Surface energy and mean nearest-neighbour distance of films that contain nitrogen

For 16 films that contain nitrogen, we calculated the surface energy and mean nearest-neighbour distance with PET-OMat-S, using UPET. The results are collected in the table below.

```
crystal           crystal structure    film  surface energy (J/m²)  mean nearest-neighbour distance (Å)
GaAlN2(100)                  Pmn2_1   9.5 Å                    2.0                               1.8721
NbVN2(11-20)                   P3m1   7.8 Å                    1.3                               1.9126
AlN(0001)                  P6_3/mmc  10.5 Å                    0.8                               1.9139
CdGeN2(11-20)                  P3m1   4.9 Å                    0.7                               1.9161
Ti2N(110)                  I4_1/amd   5.8 Å                    2.5                               1.9806
TaWN2(010)                       Cm   4.5 Å                    1.3                               2.0006
VWN2(100)                      Imm2   5.6 Å                    2.5                               2.0220
Ti3WCN(010)                    Imm2   8.6 Å                    1.8                               2.0416
Sc2AlInN4(11-20)               R-3m   4.7 Å                    2.2                               2.0593
TiN(110)                  rock salt  13.5 Å                    2.7                               2.0714
ZrNbN2(11-20)                 P-6m2   4.6 Å                    2.1                               2.0735
ScAlN2(010)                    Pmmn   8.7 Å                    1.0                               2.0906
Ta2Nb3N5(100)                    C2   5.2 Å                    2.8                               2.1287
HfTiN2(110)                  P4/mmm   6.5 Å                    1.1                               2.1545
CaZrPN(11-20)                   R3m   7.1 Å                    0.9                               2.2544
YN(001)                   rock salt   9.7 Å                    1.0                               2.3450
```

For these crystals, knowing the mean nearest-neighbour distance says little about the surface energy.